## Mean nearest-neighbour distance and effective electron mass for crystals that contain lead

Below are the mean nearest-neighbour distance and effective electron mass of 16 crystals that contain lead. These were computed, not measured. We used PBEsol as run in GPAW 26.7.0.

\begin{tabular}{lrrr}
\hline
crystal & structure & mean nearest-neighbour distance (Å) & electron mass (mₑ) \\
\hline
Ba2GePbF12 & C2/m & 2.049 & 1.22 \\
ZrTiPb2O6 & R3m & 2.050 & 1.19 \\
SrHfTiPbO6 & Pmmm & 2.143 & 0.71 \\
BaZr2PbO6 & I4mm & 2.175 & 0.58 \\
KBaNbPbO6 & F-43m & 2.183 & 0.29 \\
HfSnPb2O6 & Fm-3m & 2.210 & 0.28 \\
BaSn2PbO6 & Fm-3m & 2.217 & 0.21 \\
BaSrZrPbO6 & F-43m & 2.248 & 0.38 \\
Ba3Nb4Pb3S16 & C2/m & 2.416 & 0.83 \\
Zn2Pb2Te2SeS & P3m1 & 2.570 & 0.31 \\
ZnPbSe2 & P-4m2 & 2.585 & 0.28 \\
MgPbSe2 & R3m & 2.658 & 0.48 \\
Pb4TeSe2S & P3m1 & 2.917 & 0.56 \\
Cs2SnPbBrCl5 & I4mm & 2.957 & 0.23 \\
Cs3SnPb2Br9 & P-3m1 & 3.144 & 0.16 \\
Na2SnPbI6 & P4/mmm & 3.319 & 0.09 \\
\hline
\end{tabular}

A larger mean nearest-neighbour distance generally went with a smaller effective electron mass. This was a tendency, not a strict rule. Pb4TeSe2S went against this. Its mean nearest-neighbour distance was larger than that of BaSn2PbO6 (2.917 Å against 2.217 Å). Yet its effective electron mass was larger: 0.56 mₑ against 0.21 mₑ. The mean nearest-neighbour distance ranged from 2.049 Å for Ba2GePbF12 to 3.319 Å for Na2SnPbI6. These calculations did not show whether every crystal here can be made. Some exist only on paper.